Table of minimum direct gap, electron affinity and ionisation energy for films with (100) faces

The values in this table are calculated minimum direct gap, electron affinity and ionisation energy for 15 films with (100) faces, obtained with HSE06 as implemented in VASP. Before these calculations, all structures had been relaxed with PBE.

```
crystal          crystal structure                    film  minimum direct gap (eV)  electron affinity (eV)  ionisation energy (eV)
SiGe(100)                     Pnma        13.1 Å, H-capped                     1.23                   3.518                    4.75
Si3GeSn2(100)                 Imm2         8.3 Å, H-capped                     1.42                   3.421                    4.84
Ga3SbAs2(100)                I-4m2                   8.4 Å                     1.35                   3.744                    5.09
GaIn2SbAs2(100)               Imm2                   8.8 Å                     1.50                   3.732                    5.23
In3AsP2(100)                 I-4m2                   6.4 Å                     1.66                   4.255                    5.48
ZnHg2Te3(100)                 Imm2                   9.1 Å                     1.51                   4.023                    5.53
Li4AgCl5(100)               I4/mmm                   5.6 Å                     2.77                   2.948                    5.72
Al5As2P3(100)                    –  8 Å, As at the surface                     2.08                   4.045                    6.09
PbSbBrO2(100)                 I4mm                   7.9 Å                     2.78                   3.392                    6.15
ZrO2(100)                 P4_2/nmc                  16.3 Å                     5.05                   1.671                    6.67
Cs2CdCl4(100)               I4/mmm                   8.1 Å                     4.77                   2.376                    6.74
HfTiO4(100)                  I-4m2                   5.9 Å                     4.37                   3.580                    7.70
TiO2(100)                   rutile                  13.9 Å                     3.72                   4.888                    8.60
GeSnO4(100)                P-42_1m                   9.3 Å                     3.09                   6.183                    9.27
GeO2(100)                   rutile                   9.0 Å                     3.70                   6.097                    9.80
```

Across the table, the ionisation energy tends to be higher in crystals whose minimum direct gap is larger. Compare ZrO2(100) and GeSnO4(100): the minimum direct gap is 5.05 eV for ZrO2(100) and 3.09 eV for GeSnO4(100), while the ionisation energy is 6.67 eV and 9.27 eV. So the crystal with the larger minimum direct gap here has the lower ionisation energy. The mean minimum direct gap is 3.79 eV for the 6 crystals that contain oxygen and 2.03 eV for the others. At 5.05 eV, the minimum direct gap of ZrO2(100) is the largest in the table. The smallest is that of SiGe(100), at 1.23 eV.